# Table of distance to the site's neighbours and change in volume per atom for point defects in crystals that contain bismuth

Here is a table of 9 point defects in crystals that contain bismuth with their distance to the site's neighbours and change in volume per atom, all calculated with PET-OMat-S in UPET.

```
crystal	crystal structure	defect	mean distance to neighbours (Å)	change in volume (%)
ScBiTeO2	I4mm	Ge-doped, cell of 25 atoms	2.14	-1.6
VFeBi	half-Heusler	Ta-doped, cell of 24 atoms	2.59	1.0
CuBiTeO	P4/nmm	Pb-doped, cell of 32 atoms	3.22	7.1
InBi	zinc blende	Pb-doped, cell of 32 atoms	3.08	0.8
Th5Bi3	P6_3/mcm	16.7% Sn	3.45	-0.4
Bi2SeO2	I4/mmm	Si-doped, cell of 25 atoms	3.57	0.4
GaBi	zinc blende	Ti-doped, cell of 32 atoms	2.80	0.4
FeRuBi2O6	R3	Ge-doped, cell of 30 atoms	2.33	-0.7
GaBiO3	R3c	16.7% N	2.11	1.5
```

I could not see any consistent connection between the distances to the site's neighbours and the changes in volume per atom in this set. The largest distance to the site's neighbours in the table belongs to Si-doped Bi2SeO2 (3.57 Å), and the smallest to GaBiO3 with 16.7% N (2.11 Å).